Calculated values of band gap and density for 11 crystals of space group Imm2 that contain oxygen are collected in the table. All calculations used PBEsol and were run in Quantum ESPRESSO.

```
crystal,band gap (eV),density (g/cm³)
LaYAl2O6,4.13,6.0
Ti2SO,0.00,4.9
Zr2HfTiO8,2.62,6.2
MgSiO3,4.64,3.9
Sr2Ca2Sb2O,0.78,4.4
Ta2Sn2Pb4O13,1.41,9.1
Sr2Ca2Bi2O,0.72,5.7
SrCaTi2O6,2.20,4.6
MgZn3O4,1.13,5.3
Sr2Ca2As2O,1.00,4.1
Al2W2SO7,0.00,7.1
```

The density and the band gap show no clear relation in this table.